## Table of mean nearest-neighbour distance, formation energy and density of states near the Fermi level for crystals that contain hafnium

For 9 crystals that contain hafnium, the table gives mean nearest-neighbour distance, formation energy and density of states near the Fermi level as calculated with PBE in the unnamed plane-wave code.

| crystal | structure | mean nearest-neighbour distance (Å) | formation energy (eV/atom) | DOS within 0.2 eV of the Fermi level (states/eV per atom) |
|---|---|---|---|---|
| HfTiSi2 | Pmc2_1 | 2.54 | -0.7679 | 0.3 |
| HfVCN | R3m | 2.16 | -0.9891 | 0.5 |
| HfTaNb2N4 | P3m1 | 2.21 | -1.2043 | 0.2 |
| HfVSi4 | Amm2 | 2.52 | -0.3945 | 0.6 |
| Hf2V2WMo | C2/m | 2.77 | -0.1277 | 1.2 |
| Zr3Hf2N5 | R-3m | 2.28 | -1.7072 | 0.3 |
| Hf4Co3Ni | Im-3m | 2.75 | -0.3843 | 0.8 |
| HfNbO4 | R-3m | 2.18 | -2.7980 | 1.0 |
| Hf4CdPt | C2/m | 2.95 | -0.3837 | 0.6 |

Of all entries, Hf2V2WMo has the highest formation energy (-0.1277 eV/atom) and HfNbO4 the lowest (-2.7980 eV/atom). Crystals with a higher formation energy mostly have a larger mean nearest-neighbour distance as well. Against this tendency, HfVCN has a higher formation energy than Zr3Hf2N5 (-0.9891 eV/atom against -1.7072 eV/atom) and yet a smaller mean nearest-neighbour distance (2.16 Å against 2.28 Å).